### Calculated band gap and effective electron mass of crystals of three elements

The values in this table are calculated band gap and effective electron mass for 7 crystals of three elements, obtained with vdW-DF-cx as implemented in SIESTA. All calculations use crystal structures relaxed previously with PBE.

| crystal | structure | band gap (eV) | electron mass (mₑ) |
|---|---|---|---|
| Zr3HfO8 | P-4m2 | 4.04 | 0.853 |
| Zr3HfO8 | Pmm2 | 4.03 | 0.819 |
| Hf2In2O7 | C2/m | 2.53 | 0.472 |
| Zr3Sn3N8 | R-3m | 1.69 | 0.523 |
| KNa2S3 | Amm2 | 1.09 | 0.491 |
| Al4InSb5 | Imm2 | 0.87 | 0.062 |
| Ge3SnO8 | Immm | 0.60 | 0.169 |

The band gap is largest for Zr3HfO8 (P-4m2) (4.04 eV) and smallest for Ge3SnO8 (0.60 eV). Where the effective electron mass is larger, the band gap is mostly larger too.

The tendency does not hold for Zr3Sn3N8 and Hf2In2O7. Although the effective electron mass of Zr3Sn3N8, 0.523 mₑ, is larger than that of Hf2In2O7, 0.472 mₑ, its band gap of 1.69 eV is smaller than the 2.53 eV of Hf2In2O7. Of the crystals, 3 contain hafnium. Their mean band gap is 3.53 eV, compared with 1.06 eV for the remainder.